For this exercise I calculated the net spin moments per atom of 9 crystals that contain selenium with LAK, running VASP 6.6.1, and collected the results in the table below. Before these calculations, I relaxed the crystal structures with a different method, PBE. The formula alone fixes the mean atomic mass, so this column does not depend on the calculations.

```
crystal            mean atomic mass (u)  net moment per atom (μB)
NiSe (rock salt)                  68.83                     0.000
MnSe (rock salt)                  66.95                     0.000
BaV2PbSe6 (P-6m2)                 92.02                     0.201
KTiSeO (Pmm2)                     45.48                     0.250
MnCuSe2 (R-3m)                    69.11                     1.000
Cr3Se4 (C2/m)                     67.41                     1.429
CrSe (NiAs type)                  65.48                     2.000
Mn5CdSe6 (C2/m)                   71.74                     2.084
Mn4Te2SeS (R3m)                   73.25                     2.500
```

I find no clear connection between mean atomic mass and net spin moment per atom among these crystals.